Band gap and mean nearest-neighbour distance of crystals of four elements from calculation

For 7 crystals of four elements, the band gap and mean nearest-neighbour distance given below were calculated with HSE12 using the unnamed code. Unlike the other columns, the mean atomic mass comes directly from the formula, not from the calculations.

```
crystal             mean atomic mass (u)  band gap (eV)  mean nearest-neighbour distance (Å)
Ag2HgSiTe4 (I-42m)                   119           0.95                                2.635
Cu2HgSiTe4 (I-42m)                   108           1.17                                2.586
Cu2HgSnSe4 (I-42m)                    95           0.71                                2.489
ZnCd2Co6Si3 (Cmmm)                    61           0.00                                2.384
Zn2CdCo6Si3 (Cmmm)                    57           0.00                                2.364
Cu3AsSe3S (R3m)                       67           0.00                                2.313
Cu3AsSe2S2 (Cmm2)                     61           0.00                                2.293
```

The mean nearest-neighbour distance ranges from 2.293 Å for Cu3AsSe2S2 to 2.635 Å for Ag2HgSiTe4. Crystals with a larger band gap mostly have a larger mean nearest-neighbour distance as well. Cu2HgSiTe4 and Ag2HgSiTe4 go against this tendency: Cu2HgSiTe4 has the larger band gap (1.17 eV against 0.95 eV), yet its mean nearest-neighbour distance, 2.586 Å, is smaller than that of Ag2HgSiTe4, 2.635 Å.